Crystals that contain gallium: mean nearest-neighbour distance and formation energy

The numbers below are calculated, not measured: mean nearest-neighbour distance and formation energy for 14 crystals that contain gallium, obtained with PBEsol in VASP. Only the mean atomic mass is not a result of the calculations, since it is just the formula weight divided by the number of atoms.

<table>
<tr><th>crystal</th><th>structure</th><th>mean atomic mass (u)</th><th>mean nearest-neighbour distance (Å)</th><th>formation energy (eV/atom)</th></tr>
<tr><td>Al5Ga3N8</td><td>P3m1</td><td>28.5</td><td>1.905</td><td>−1.18</td></tr>
<tr><td>CsGaMo2O6</td><td>P4/mmm</td><td>49.1</td><td>2.010</td><td>−1.73</td></tr>
<tr><td>YAlGa2N4</td><td>I-4m2</td><td>38.9</td><td>2.026</td><td>−0.72</td></tr>
<tr><td>Al4Ga2As3N3</td><td>P3m1</td><td>42.8</td><td>2.082</td><td>−0.40</td></tr>
<tr><td>Al2GaSbAs2N2</td><td>P3m1</td><td>52.9</td><td>2.114</td><td>−0.07</td></tr>
<tr><td>Sc4AlGaN6</td><td>P4/nmm</td><td>30.0</td><td>2.123</td><td>−1.57</td></tr>
<tr><td>Ga3Sb3As2N4</td><td>P3m1</td><td>65.0</td><td>2.183</td><td>0.27</td></tr>
<tr><td>GaIn2BAs4</td><td>Pm</td><td>76.2</td><td>2.315</td><td>0.00</td></tr>
<tr><td>Ga2CuAgSe4</td><td>P1</td><td>78.3</td><td>2.396</td><td>−0.38</td></tr>
<tr><td>Ga6SbAs2P3</td><td>P3m1</td><td>65.2</td><td>2.402</td><td>−0.27</td></tr>
<tr><td>Ga2In2Sb3P</td><td>Cm</td><td>95.7</td><td>2.575</td><td>−0.09</td></tr>
<tr><td>Ga2In3Sb5</td><td>R3m</td><td>109.3</td><td>2.719</td><td>−0.07</td></tr>
<tr><td>AlGaBi2</td><td>P3m1</td><td>128.7</td><td>2.741</td><td>0.09</td></tr>
<tr><td>Ga2AuBi3</td><td>P6/mmm</td><td>160.6</td><td>2.907</td><td>0.07</td></tr>
</table>

The mean nearest-neighbour distance ranges from 1.905 Å for Al5Ga3N8 up to 2.907 Å for Ga2AuBi3. There is a general tendency for the mean atomic mass to be higher when the mean nearest-neighbour distance is larger, but it is a tendency, not a strict rule. Compare Sc4AlGaN6 with CsGaMo2O6. Although Sc4AlGaN6 has the larger mean nearest-neighbour distance, 2.123 Å against 2.010 Å, its mean atomic mass of 30.0 u is lower than that of CsGaMo2O6, 49.1 u.